The table lists the volume per atom and lattice parameter c of 13 crystals of space group P-31m, as calculated at the PBE+U level with VASP 6.6.1.

```
crystal      volume per atom (Å³)  c (Å)
Na5V2O6                      13.2  6.414
Cs2Fe2Si2O7                  13.6  6.806
Cs2Co2Ge2O7                  14.1  7.035
Rb2Co2Ge2O7                  13.2  6.938
K2Ni2Ge2O7                   12.5  6.805
Cs2Mn2In2O7                  15.6  7.422
K2Mn2Sn2O7                   15.3  7.245
Rb2Co2Si2O7                  12.3  6.728
K2Fe2Si2O7                   12.1  6.731
K2Ni2Sn2O7                   14.0  7.096
Cs2Cr2In2O7                  15.2  7.402
Cs2Mn2Ge2O7                  14.9  7.144
K2Mn2Si2O7                   12.6  6.780
```

The lattice parameter c and the volume per atom are found to rise together in most cases. K2Ni2Ge2O7 goes against this: its lattice parameter c is larger than that of Na5V2O6 (6.805 Å against 6.414 Å), yet its volume per atom is smaller (12.5 Å³ against 13.2 Å³). Of all entries, Cs2Mn2In2O7 has the largest volume per atom and K2Fe2Si2O7 the smallest, with 15.6 Å³ and 12.1 Å³ respectively.